# Calculated densities of crystals of three elements

This section reports the densities of 16 crystals of three elements. The values were computed at the rev-vdW-DF2 level using CP2K. Mean atomic masses are taken from the formula of each crystal.

```
crystal	mean atomic mass (u)	density (g/cm³)
AlBP2 (P-62m)	25	2.188
Al2CdS4 (I-4)	42	3.112
Si5Ge2Sn (P3m1)	51	3.680
Zr2Br3Cl3 (P-62m)	66	3.804
SrMg2Sb2 (P-3m1)	76	4.073
GaAlN2 (R3m)	31	4.638
Si2Ge7Sn3 (Cm)	77	4.851
Sc2Ge2Se5 (P-3m1)	70	4.886
InCuF4 (C2/m)	42	4.907
GePbSe2 (R3m)	109	6.298
LuScS2 (P4/mmm)	71	6.447
HfTeS (P3m1)	113	7.137
Hg2SeS (P3m1)	128	7.433
Pb2SeS (P4mm)	131	7.569
HfPtTe4 (P2/m)	147	8.296
Pt3Te4Se2 (R3)	139	9.395
```

- The density ranges from 2.188 g/cm³ for AlBP2 to 9.395 g/cm³ for Pt3Te4Se2.
- Where the density is higher, the mean atomic mass is mostly higher too.
- The tendency does not hold for InCuF4 and SrMg2Sb2. Of the two, InCuF4 has the higher density, at 4.907 g/cm³ compared with 4.073 g/cm³. Its mean atomic mass, however, is lower: 42 u compared with 76 u.
- SrMg2Sb2 has the heavier atoms and yet the lower density. This follows from the volume per atom, which is 31.0 Å³ for SrMg2Sb2 against 14.3 Å³ for InCuF4. Density equals mean atomic mass divided by volume per atom. The extra volume of SrMg2Sb2 more than offsets its heavier atoms.
- GaAlN2 and Si5Ge2Sn likewise do not follow the tendency. With 4.638 g/cm³, GaAlN2 has a higher density than Si5Ge2Sn, which reaches 3.680 g/cm³. The mean atomic mass of GaAlN2 is nonetheless lower, at 31 u against 51 u.
- The density of Si5Ge2Sn is lower than that of GaAlN2 despite its heavier atoms. The explanation lies in the volume per atom. For Si5Ge2Sn it is 22.8 Å³, and for GaAlN2 it is 11.2 Å³. Density is the mean atomic mass divided by this volume, so the larger volume of Si5Ge2Sn accounts for the difference.